Mean nearest-neighbour distance and formation energy across crystals of space group Fmm2

Below are 8 crystals of space group Fmm2 with their mean nearest-neighbour distance and formation energy, each calculated with PBEsol using VASP.

```
crystal       mean nearest-neighbour distance (Å)  formation energy (eV/atom)
TaV7N8                                      2.044                       −1.38
ScAl3Ga4P8                                  2.375                       −0.50
Al3GaAs2N2                                  2.088                       −0.50
Ga2Tl2TeSe2S                                2.607                       −0.48
Al3CdPd2                                    2.608                       −0.46
Ga2In2AsP3                                  2.428                       −0.27
Ga2Ag2Te3Se                                 2.656                       −0.08
Fe3CoNi                                     2.411                        0.02
```

The largest mean nearest-neighbour distance belongs to Ga2Ag2Te3Se, the smallest to TaV7N8. Formation energy and mean nearest-neighbour distance mostly rise together here. Fe3CoNi runs against this: its formation energy is higher than that of Al3CdPd2 (0.02 eV/atom against −0.46 eV/atom), but its mean nearest-neighbour distance is smaller (2.411 Å against 2.608 Å).